# Table of minimum direct gap and electron affinity for films with (10-10) faces

Calculated values of minimum direct gap and electron affinity are given below for 14 films with (10-10) faces. All calculations were performed with PBEsol in GPAW.

```
crystal         crystal structure                     film  minimum direct gap (eV)  electron affinity (eV)
BaCa2F6(10-10)              P-3m1                    3.5 Å                     5.93                   1.966
Ba3Cl5F(10-10)                  –   14 Å, F at the surface                     4.79                   2.047
MgTe(10-10)                P6_3mc                    3.9 Å                     2.85                   3.022
SiC(10-10)                 P6_3mc          8.0 Å, H-capped                     2.63                   2.374
MgSe(10-10)              wurtzite                   11.0 Å                     2.60                   3.663
ZnSe(10-10)                     –  14 Å, Se at the surface                     1.60                   4.047
AgCl(10-10)              wurtzite                   14.6 Å                     1.40                   4.965
InSb(10-10)              wurtzite                    4.0 Å                     1.40                   3.732
Zn3Te2S(10-10)                  –   11 Å, S at the surface                     1.37                   4.064
SnO2(10-10)                P3_121                   10.6 Å                     1.29                   6.376
BP(10-10)                wurtzite                   16.5 Å                     1.25                   4.542
Cd3Se2S(10-10)                  –   11 Å, S at the surface                     1.21                   4.646
InP(10-10)               wurtzite                   10.8 Å                     1.03                   4.124
HgSe(10-10)                P3_121                    6.1 Å                     0.81                   4.520
```

At the top of the range in minimum direct gap stands BaCa2F6(10-10) with 5.93 eV. At the bottom stands HgSe(10-10) with 0.81 eV. In general, the electron affinity is smaller where the minimum direct gap is larger. An exception is seen for AgCl(10-10) and InP(10-10): AgCl(10-10) has the larger minimum direct gap of the two (1.40 eV against 1.03 eV), yet its electron affinity is larger (4.965 eV against 4.124 eV).